# Computed formation energy and volume per atom for a set of crystals of space group P2/m

Listed below are the formation energy and volume per atom of 10 crystals of space group P2/m, as calculated using PET-OMAD-S and the UPET 0.3.1 code.

```
crystal       formation energy (eV/atom)  volume per atom (Å³)
HfTi7N8                          -1.9492                   9.6
Ti3TaNb2C6                       -0.8427                  10.5
HfTa2C3                          -0.8340                  11.3
AlCu7                            -0.0635                  11.7
YAlIn2N4                         -0.5894                  12.0
Al2CuPt                          -0.4954                  14.0
CuW3                              0.2858                  14.8
Ta3Ag                             0.2271                  17.4
Sn2Pb2P2BrCl                     -0.3787                  26.8
GePb3                             0.1154                  27.9
```

The largest volume per atom in the table is that of GePb3, at 27.9 Å³, whereas HfTi7N8, at 9.6 Å³, has the smallest. For most of the crystals, a higher formation energy goes together with a larger volume per atom.

Not all crystals follow this pattern. The formation energy is higher for AlCu7 (-0.0635 eV/atom) than for Al2CuPt (-0.4954 eV/atom), whereas the volume per atom of AlCu7 (11.7 Å³) is smaller than that of Al2CuPt (14.0 Å³). A further exception is found for CuW3 and Sn2Pb2P2BrCl. Although CuW3 has the higher formation energy (0.2858 eV/atom against -0.3787 eV/atom), its volume per atom is smaller than that of Sn2Pb2P2BrCl (14.8 Å³ against 26.8 Å³).